The table below lists the band gaps of 12 crystals of space group C2/m, calculated with LDA in SIESTA. All structures were first relaxed with r2SCAN+D3(BJ) and then used as they were. No calculation was needed for the mean atomic mass, which is given by the formula.

```json
[
  {"crystal": "GaB3N4", "band gap (eV)": 1.408, "mean atomic mass (u)": 19.8},
  {"crystal": "Ga3Te2S", "band gap (eV)": 0.908, "mean atomic mass (u)": 82.7},
  {"crystal": "WMoSe4", "band gap (eV)": 0.900, "mean atomic mass (u)": 99.3},
  {"crystal": "Sn3Se2S4", "band gap (eV)": 0.795, "mean atomic mass (u)": 71.4},
  {"crystal": "BiSbS3", "band gap (eV)": 0.794, "mean atomic mass (u)": 85.4},
  {"crystal": "ZrHf3Se8", "band gap (eV)": 0.362, "mean atomic mass (u)": 104.9},
  {"crystal": "BiSbSe3", "band gap (eV)": 0.302, "mean atomic mass (u)": 113.5},
  {"crystal": "ScB3N4", "band gap (eV)": 0.000, "mean atomic mass (u)": 16.7},
  {"crystal": "AlB3As4", "band gap (eV)": 0.000, "mean atomic mass (u)": 44.9},
  {"crystal": "Nb2PdSe2S4", "band gap (eV)": 0.000, "mean atomic mass (u)": 64.3},
  {"crystal": "InB3N4", "band gap (eV)": 0.000, "mean atomic mass (u)": 25.4},
  {"crystal": "BiSbTe3", "band gap (eV)": 0.000, "mean atomic mass (u)": 142.7}
]
```

We see no clear connection between the mean atomic mass and the band gap among these crystals. Down one group (BiSbS3 0.794 eV, BiSbSe3 0.302 eV, BiSbTe3 0.000 eV), the band gap decreases without exception.